For 16 crystals of four elements, I calculated the formation energy and minimum direct gap with r2SCAN in VASP 6.6.1, and the results are in the table below.

| crystal | structure | formation energy (eV/atom) | minimum direct gap (eV) |
|---|---|---|---|
| ThAgPO | P4/nmm | -2.09 | 0.49 |
| CaZnIN | R3m | -0.73 | 0.71 |
| AlCdAgTe3 | Cm | -0.46 | 0.91 |
| AlGa2SbAs2 | Cm | -0.40 | 1.00 |
| MgIn4CdSe8 | F-43m | -0.81 | 1.11 |
| SrCaZn4P4 | C2/m | -0.83 | 1.35 |
| AgPbAsS3 | P2_1/c | -0.36 | 1.59 |
| LaAlCu2O4 | C2/m | -2.24 | 1.84 |
| NbPb2BiO6 | Pmm2 | -1.82 | 2.00 |
| LaScCdO4 | I4mm | -2.48 | 2.06 |
| Li3In2CoO6 | C2/m | -1.88 | 2.20 |
| YScGa2N4 | R-3m | -1.06 | 2.29 |
| HfZn4SnO8 | P2/m | -2.14 | 2.30 |
| Zr2HfPb3O9 | Cmmm | -2.75 | 2.89 |
| MgZr2ZnO6 | Cm | -3.09 | 3.27 |
| ZrHfSi2O8 | Cm | -3.28 | 4.99 |

Where the formation energy is higher, the minimum direct gap tends to be smaller. Against this, AgPbAsS3 has a higher formation energy than ThAgPO (-0.36 eV/atom against -2.09 eV/atom), while its minimum direct gap is larger: 1.59 eV against 0.49 eV. Looking at formation energy, AgPbAsS3 comes out highest at -0.36 eV/atom and ZrHfSi2O8 lowest at -3.28 eV/atom.